### Shear modulus and mean nearest-neighbour distance computed for a set of crystals of four elements

The values of shear modulus and mean nearest-neighbour distance shown here for 7 crystals of four elements were obtained from calculations with PET-MAD-S 1.6, run in UPET.

| crystal | shear modulus (GPa) | mean nearest-neighbour distance (Å) |
|---|---|---|
| La2In3Sn2Pb (Pmmm) | 24 | 3.3357 |
| Y2MgAg2Sn (P3m1) | 27 | 2.8899 |
| Al2GaInSe6 (R3) | 29 | 2.5553 |
| AlGa4SbP4 (Cm) | 44 | 2.3879 |
| SrAu2SiS4 (I222) | 10 | 2.3082 |
| AlBSbAs (Cm) | 48 | 2.2642 |
| WGe4PbO8 (P2/m) | 23 | 1.8454 |

In this table, shear modulus and mean nearest-neighbour distance show no clear relation to each other. The mean nearest-neighbour distance ranges from 1.8454 Å for WGe4PbO8 to 3.3357 Å for La2In3Sn2Pb.